The table below lists the electron affinity and ionisation energy of 12 films with (10-10) faces, all calculated with PBE in CP2K 2026.2. Before these calculations, the structures had already been relaxed with PBEsol.

\begin{tabular}{lrrrr}
\hline
crystal & crystal structure & film & electron affinity (eV) & ionisation energy (eV) \\
\hline
BP(10-10) & wurtzite & 8.3 Å & 4.4 & 5.116 \\
Li3P(10-10) & P6\_3/mmc & 3.6 Å & 2.1 & 3.065 \\
Ge(10-10) & P6\_3/mmc & 3.5 Å, H-capped & 2.9 & 4.349 \\
AlInO3(10-10) & P6\_3/mmc & 5.6 Å & 4.6 & 6.132 \\
BaSr2O3(10-10) & P-3m1 & 6.4 Å & 0.8 & 1.274 \\
AlF3(10-10) & R-3c & 7.1 Å & 3.8 & 9.815 \\
Al6SbAs3P2(10-10) & P31m & 18.1 Å & 3.8 & 5.244 \\
Hf3As2S3(10-10) & P-62m & 6.2 Å & 3.5 & 3.643 \\
BaNaP(10-10) & P-62m & 6.8 Å & 2.1 & 2.598 \\
Ga2InN3(10-10) & – & 8 Å, In at the surface & 4.4 & 4.726 \\
Pb2SeS(10-10) & R-3m & 6.1 Å & 4.1 & 4.242 \\
TiSiC2(10-10) & P6\_3mc & 14.0 Å & 4.4 & 4.890 \\
\hline
\end{tabular}

Most crystals with a larger electron affinity also show a higher ionisation energy, but this holds as a tendency rather than a rule. Compare Ga2InN3(10-10) with AlF3(10-10). Although Ga2InN3(10-10) has a larger electron affinity (4.4 eV versus 3.8 eV), its ionisation energy is lower (4.726 eV versus 9.815 eV). Sorted from the highest ionisation energy to the lowest ionisation energy, the list starts with AlF3(10-10) at 9.815 eV and ends with BaSr2O3(10-10) at 1.274 eV.